Calculations with PET-OMAD-S, run in UPET 0.3.1, supplied the lattice parameter a and density of the 8 crystals with the fcc structure collected in the table below.

| crystal | a (Å) | density (g/cm³) |
|---|---|---|
| Nb | 4.170 | 8.51 |
| Ag | 4.050 | 10.79 |
| Na | 5.263 | 1.05 |
| K | 6.575 | 0.91 |
| Mg | 4.483 | 1.79 |
| Au | 4.077 | 19.31 |
| Be | 3.164 | 1.89 |
| Fe | 3.404 | 9.41 |

The largest lattice parameter a in the table belongs to K, at 6.575 Å, while Be sits at the other end with 3.164 Å. As a rule, crystals with a larger lattice parameter a here have a lower density, though the pattern is not without exceptions. Au and Be go against the tendency: Au has the larger lattice parameter a of the two (4.077 Å against 3.164 Å), while its density is higher (19.31 g/cm³ against 1.89 g/cm³). A near tie in lattice parameter a (4.050 Å for Ag, 4.077 Å for Au) does not carry over to the density, which is 10.79 g/cm³ for Ag and 19.31 g/cm³ for Au.